Crystals that contain aluminium and their calculated basal-plane phonon-limited resistivity at 300 K and elastic constant C44

Listed below are the calculated basal-plane phonon-limited resistivity at 300 K and elastic constant C44 of 11 crystals that contain aluminium. The calculations were done with PBEsol in the unnamed code.

```
crystal	basal-plane phonon-limited resistivity at 300 K (μΩ cm)	C44 (GPa)
Ta2Al3Pt (R-3m)	21.9	124
AlCuRu2 (I-4m2)	58.5	115
Ti2Al2Cu2PtRh (P-4m2)	76.4	86
Zr4Al2CN (P-3m1)	30.1	107
TaAlC2 (R-3m)	16.9	102
TaAlMoC (P6_3mc)	13.9	158
Al5Cu (I4/mcm)	11.5	43
Al4CuIr5 (P4/mmm)	5.8	142
HfTa3Al2C2 (P3m1)	16.0	149
TiAl5Rh (P4/mmm)	14.6	72
TiAl5Ir (P4/mmm)	19.4	71
```

The basal-plane phonon-limited resistivity at 300 K does not follow the elastic constant C44 in any obvious way here. Of all entries, TaAlMoC shows the highest elastic constant C44, at 158 GPa, while Al5Cu shows the lowest elastic constant C44, at 43 GPa. The 4 crystals that contain tantalum have a mean elastic constant C44 of 133 GPa, compared with 91 GPa for the remaining crystals.